Calculated with PBEsol in the unnamed plane-wave code: maximum shift of a host atom, outward shift of the neighbours, defect formation energy and density of states near the Fermi level of 13 point defects in crystals that contain platinum.

| crystal | crystal structure | defect | max. shift of a host atom (Å) | mean outward shift of neighbours (Å) | defect formation energy (eV) | DOS within 0.4 eV of the Fermi level (states/eV per atom) |
|---|---|---|---|---|---|---|
| SrPt3P | P4/nmm | Sr vacancy, cell of 29 atoms | 0.2 | -0.05 | 4.0 | 0.40 |
| NbCo4Pt | F-43m | Pt vacancy, cell of 23 atoms | 0.0 | -0.01 | 3.3 | 1.37 |
| TiPtSi2 | Pm | Pt vacancy (next to 2 Pt, 6 Si and 2 Ti), cell of 31 atoms | 0.2 | -0.07 | 3.2 | 0.63 |
| Pt2W | Immm | Pt vacancy, cell of 26 atoms | 0.1 | -0.04 | 2.7 | 0.54 |
| ZnAgPt2 | Pmmm | Zn vacancy, +1% biaxial strain in the (100) plane, cell of 31 atoms | 0.1 | -0.03 | 2.7 | 0.47 |
| NbPt2Si3 | Pmc2_1 | Pt vacancy (10-fold site), cell of 23 atoms | 0.2 | -0.05 | 2.5 | 0.36 |
| Ga7Pt3 | Im-3m | Pt vacancy, cell of 39 atoms | 0.1 | -0.11 | 2.4 | 0.23 |
| Ni2Pd3PtSi3 | Amm2 | Si-on-Ni antisite, cell of 36 atoms | 0.3 | 0.18 | 2.4 | 0.24 |
| FeNi4Pd2Pt | Pmm2 | Ni vacancy (site 2 of 4), −0.5% biaxial strain in the (010) plane, cell of 31 atoms | 0.0 | -0.01 | 1.5 | 1.12 |
| La3Pt3Bi4 | I-43d | Pt vacancy, cell of 39 atoms | 0.1 | -0.06 | 1.1 | 0.77 |
| SrPtSb | P-6m2 | Sb-on-Pt antisite, +0.75% biaxial strain in the (0001) plane, cell of 24 atoms | 0.6 | 0.10 | 1.1 | 0.44 |
| Pt6RhIr | P-6m2 | Pt vacancy (site 1 of 2), cell of 23 atoms | 0.1 | -0.06 | 1.0 | 1.58 |
| Fe6AuPt | P4/mmm | Au-on-Fe antisite (next to 8 Fe and 4 Pt), cell of 32 atoms | 0.1 | 0.07 | 0.2 | 0.99 |

No clear link between outward shift of the neighbours and defect formation energy appears here.